# Table of refractive index, density and static permittivity for crystals that contain phosphorus

The table below holds the refractive index, density and static permittivity of 10 crystals that contain phosphorus. All values were calculated with r2SCAN in the unnamed plane-wave code.

| crystal | long-wavelength refractive index | density (g/cm³) | static relative permittivity |
|---|---|---|---|
| Ga2InP3 (I-4m2) | 3.1 | 4.369 | 12 |
| Cs4Ca4SbAs2P (I4mm) | 2.3 | 3.587 | 12 |
| MgCdSn2P4 (I-4) | 3.0 | 4.093 | 12 |
| Mg2Ge2As3P (C2) | 3.1 | 3.893 | 12 |
| AlGa3InBP6 (P1) | 3.1 | 3.905 | 11 |
| GaAlP2 (P3m1) | 2.9 | 3.224 | 10 |
| ZrAsPS6 (Pm) | 2.4 | 2.746 | 10 |
| Al5AsP4 (I-4) | 2.7 | 2.640 | 10 |
| B2AsP (P-4m2) | 3.0 | 4.188 | 9 |
| SiPN3 (Amm2) | 2.0 | 3.109 | 9 |

Crystals with a higher density tend to have a higher refractive index as well. The tendency does not hold for B2AsP and Mg2Ge2As3P: the density of B2AsP is higher (4.188 g/cm³ against 3.893 g/cm³), but its refractive index, 3.0, is lower than that of Mg2Ge2As3P, 3.1. A further exception is Cs4Ca4SbAs2P. Its density of 3.587 g/cm³ is higher than that of Al5AsP4 (2.640 g/cm³), yet its refractive index of 2.3 is lower than the 2.7 of Al5AsP4. In the table, the highest density belongs to Ga2InP3 (4.369 g/cm³) and the lowest density to Al5AsP4 (2.640 g/cm³).